Calculations with MACE-MPA-0, carried out in MACE, provided the formation energy, bulk modulus and Young's modulus of the 14 crystals of space group Pm given in the table.

\begin{tabular}{lrrr}
\hline
crystal & formation energy (eV/atom) & bulk modulus (GPa) & Young's modulus (GPa) \\
\hline
Si4Ge3Sn2Pb2C5 & 0.523 & 80 & 78 \\
CrMoBiSb3 & 0.193 & 60 & 90 \\
Si5Ge3 & 0.013 & 80 & 113 \\
Cd2GeSnAsP3 & -0.051 & 54 & 40 \\
Al7BSb4As4 & -0.123 & 61 & 65 \\
VCrB7C & -0.193 & 295 & 494 \\
MgGaInSnN4 & -0.292 & 125 & 159 \\
Al4In4SbAs7 & -0.310 & 60 & 66 \\
Ba2SrCa3Hg4 & -0.434 & 23 & 26 \\
Al2GaInP2N2 & -0.459 & 102 & 104 \\
Ti5Ni2PdSi8 & -0.526 & 123 & 106 \\
Zr4Ni4Si3Ge & -0.881 & 154 & 207 \\
Zr4HfWN6 & -1.479 & 266 & 302 \\
Li4Zn2SiGeO8 & -2.216 & 87 & 116 \\
\hline
\end{tabular}

The bulk modulus is highest for VCrB7C (295 GPa) and lowest for Ba2SrCa3Hg4 (23 GPa). In general, a higher bulk modulus is accompanied by a higher Young's modulus. This trend is not followed by Al2GaInP2N2 and Si5Ge3. For Al2GaInP2N2, the bulk modulus is 102 GPa and the Young's modulus is 104 GPa, while for Si5Ge3 they are 80 GPa and 113 GPa. Thus the bulk modulus of Al2GaInP2N2 is higher, but its Young's modulus is lower.